## Computed density and mean nearest-neighbour distance for crystals of space group P2_1/m

Each row is one of 9 crystals of space group P2_1/m, and the columns give its density and mean nearest-neighbour distance as calculated with rVV10 using the unnamed code.

| crystal | density (g/cm³) | mean nearest-neighbour distance (Å) |
|---|---|---|
| AgCSN | 3.61 | 1.615 |
| HfSe3 | 7.06 | 2.587 |
| GeSnTe | 5.31 | 2.731 |
| V2O5 | 3.70 | 1.710 |
| MoTeO6 | 5.19 | 1.846 |
| ZrTiSe2S2 | 4.37 | 2.530 |
| ThSe3 | 6.54 | 2.718 |
| TiS3 | 3.13 | 2.274 |
| MoO3 | 4.63 | 1.777 |

As a rule, the larger the mean nearest-neighbour distance, the higher the density, though not without exceptions. Not every pair follows this. For GeSnTe and HfSe3 the mean nearest-neighbour distance is 2.731 Å and 2.587 Å, and the density is 5.31 g/cm³ and 7.06 g/cm³, so GeSnTe has the larger mean nearest-neighbour distance but the lower density. The mean nearest-neighbour distance ranges from 1.615 Å for AgCSN up to 2.731 Å for GeSnTe.